A comparison of net spin moment per atom and volume per atom in crystals that contain titanium

For this report, 16 crystals that contain titanium were studied. Their net spin moment per atom and volume per atom, as calculated with r2SCAN in VASP 6.6.1, are shown in the table.

```
crystal             net moment per atom (μB)  volume per atom (Å³)
TiCo4W (R-3m)                          1.025                 12.37
TiFeO3 (R-3)                           0.800                 10.30
Ti3Se4 (C2/m)                          0.518                 20.42
TiZn2 (P6_3/mmc)                       0.473                 14.82
Ti2MnO4 (spinel)                       0.430                 11.23
TiV2RuO6 (R3)                          0.400                 10.25
Hf3Ti3Cr2N8 (Immm)                     0.348                 10.30
Ti3CrN4 (P4/mmm)                       0.331                  9.41
Ba2TiRuO6 (Fm-3m)                      0.200                 12.81
HfTi2VO8 (C2/m)                        0.083                 10.75
Hf2TiNbO8 (I-42m)                      0.083                 10.66
LaTiTaNbO8 (P2)                        0.083                 12.71
Hf2TiVO8 (P2)                          0.083                 12.49
Ti3VO8 (Cm)                            0.083                 11.85
HfTi2TaO8 (C2/m)                       0.083                 11.39
TiCrCN (Cm)                            0.000                  9.41
```

The net spin moment per atom ranges from 0.000 μB for TiCrCN up to 1.025 μB for TiCo4W. Comparing the net spin moment per atom with the volume per atom does not show a clear pattern in this table. The mean net spin moment per atom is 0.136 μB for the 5 crystals that contain hafnium and 0.395 μB for the others.